Calculated mean nearest-neighbour distance and density of crystals that contain nickel

For 7 crystals that contain nickel we tabulate the mean nearest-neighbour distance and density. These are computed results, obtained with LDA using CP2K 2026.2. Bear in mind that the mean atomic mass is a property of the formula alone and not an output of the calculations.

<table>
<tr><th>crystal</th><th>mean nearest-neighbour distance (Å)</th><th>mean atomic mass (u)</th><th>density (g/cm³)</th></tr>
<tr><td>Ni3Sb (Cu3Au type)</td><td>2.585</td><td>74.46</td><td>10.12</td></tr>
<tr><td>CoNi3Sn8 (P4/mmm)</td><td>2.634</td><td>98.72</td><td>8.64</td></tr>
<tr><td>MnNi3 (Cu3Au type)</td><td>2.453</td><td>57.75</td><td>9.18</td></tr>
<tr><td>NiSi (P6_3/mmc)</td><td>2.210</td><td>43.39</td><td>4.98</td></tr>
<tr><td>CoNiAsP (Pmm2)</td><td>2.298</td><td>55.88</td><td>7.48</td></tr>
<tr><td>Ni2Ge (P6_3/mmc)</td><td>2.338</td><td>63.34</td><td>9.53</td></tr>
<tr><td>Ti4Ni4Si3Ge (Pm)</td><td>2.359</td><td>48.59</td><td>6.42</td></tr>
</table>

There is a tendency, rather than a strict rule, for a higher mean atomic mass to accompany a higher density. Compare CoNi3Sn8 with Ni2Ge. The mean atomic mass is 98.72 u for CoNi3Sn8 and 63.34 u for Ni2Ge, so CoNi3Sn8 has the higher mean atomic mass, but its density is lower: 8.64 g/cm³ against 9.53 g/cm³. The larger volume per atom of CoNi3Sn8 accounts for its lower density compared with Ni2Ge, despite its heavier atoms. Density equals mean atomic mass over volume per atom, and the volumes are 19.0 Å³ and 11.0 Å³ respectively. The density ranges from 4.98 g/cm³ for NiSi up to 10.12 g/cm³ for Ni3Sb.